Density and mean nearest-neighbour distance across a set of crystals of space group R3m

Each row of the table is one of 8 crystals of space group R3m, and the columns give the density and mean nearest-neighbour distance. These numbers were not measured but calculated, with CHGNet 0.3.0 in the chgnet package.

```
crystal	density (g/cm³)	mean nearest-neighbour distance (Å)
In2SbP	5.174	2.64
MnFe2Co	8.784	2.44
Zr2Nb3C2N3	7.452	2.23
InGaZnO4	6.118	2.01
BiFeO3	7.766	2.01
Fe3SbO7	4.525	1.91
Fe3AsO7	4.191	1.83
Fe3PO7	3.852	1.76
```

The crystal with the largest mean nearest-neighbour distance is In2SbP (2.64 Å), and the one with the smallest mean nearest-neighbour distance is Fe3PO7 (1.76 Å). There is a tendency in the table: where the mean nearest-neighbour distance is larger, the density is usually higher as well. It is a tendency, not a strict law, so some crystals may not follow it. In2SbP does not follow this pattern. Its mean nearest-neighbour distance of 2.64 Å is larger than the 2.01 Å of BiFeO3, yet its density, 5.174 g/cm³, is lower than that of BiFeO3 (7.766 g/cm³). A simple series shows a clear trend. In Fe3PO7 1.76 Å, Fe3AsO7 1.83 Å, Fe3SbO7 1.91 Å, one element is replaced by the next one down its group, and each replacement raises the mean nearest-neighbour distance.